**Films that contain aluminium: density of states near the Fermi level and work function**

I calculated the density of states near the Fermi level and work function of 11 films that contain aluminium with PW91, running VASP 6.6.1, and set out the values in the table below. The atomic positions and cell shapes are those obtained by an earlier relaxation with PBE.

| crystal | crystal structure | film | DOS within 0.2 eV of the Fermi level (states/eV per atom) | work function (eV) |
|---|---|---|---|---|
| MgAl2Cu(001) | Cmcm | 14.2 Å | 0.381 | 4.330 |
| AlNi(001) | Pmmn | 15.3 Å | 0.580 | 3.923 |
| TaAl2Ni(100) | I-4m2 | 7.6 Å | 0.829 | 4.150 |
| Al5Bi2Sb3(100) | – | 14 Å, Bi at the surface | 0.442 | 4.049 |
| Li5Mg6Al9(100) | – | 10 Å, Mg at the surface | 0.417 | 3.845 |
| TiAlAs(010) | Fdd2 | 11.1 Å | 0.703 | 3.869 |
| ZnAl4Ga4Pt(010) | – | 12 Å, Al at the surface | 0.392 | 3.946 |
| Li5Al9Pb6(100) | – | 10 Å, Pb at the surface | 0.393 | 3.767 |
| TiAlCu2(110) | P4mm | 10.3 Å | 0.768 | 4.263 |
| Li5Al9In6(100) | – | 10 Å, In at the surface | 0.366 | 4.086 |
| LiAl3(100) | – | 10 Å, Al at the surface | 0.395 | 4.070 |

Of the crystals in the table, TaAl2Ni(100) has the highest density of states near the Fermi level, 0.829 states/eV per atom, and Li5Al9In6(100) the lowest, 0.366 states/eV per atom. Between density of states near the Fermi level and work function the table shows no evident connection. If I take only the 4 crystals that contain lithium, the mean density of states near the Fermi level comes to 0.393 states/eV per atom. The remaining crystals give a mean of 0.585 states/eV per atom.